Results for crystals of space group Cccm that contain gold: formation energy, lattice parameter a and lattice parameter b

The values in the table come from PET-OMat-S calculations in UPET and give the formation energy, lattice parameter a and lattice parameter b of 6 crystals of space group Cccm that contain gold.

| crystal | formation energy (eV/atom) | a (Å) | b (Å) |
|---|---|---|---|
| Al4AuPd | −0.3919 | 5.41 | 8.74 |
| Al4AgAu | −0.0877 | 5.59 | 8.75 |
| Al4AuPt | −0.4667 | 5.37 | 8.77 |
| Al4NiAu | −0.3394 | 5.15 | 8.79 |
| LiAl4Au | −0.1565 | 5.04 | 8.79 |
| Al4CuAu | −0.1795 | 5.20 | 8.79 |

The lattice parameter a and the lattice parameter b largely run against each other: a larger lattice parameter a usually comes with a smaller lattice parameter b. The tendency does not hold for Al4AgAu and Al4AuPd. With 5.59 Å against 5.41 Å, Al4AgAu has the larger lattice parameter a, yet its lattice parameter b is larger: 8.75 Å against 8.74 Å. The lattice parameter a ranges from 5.04 Å for LiAl4Au to 5.59 Å for Al4AgAu.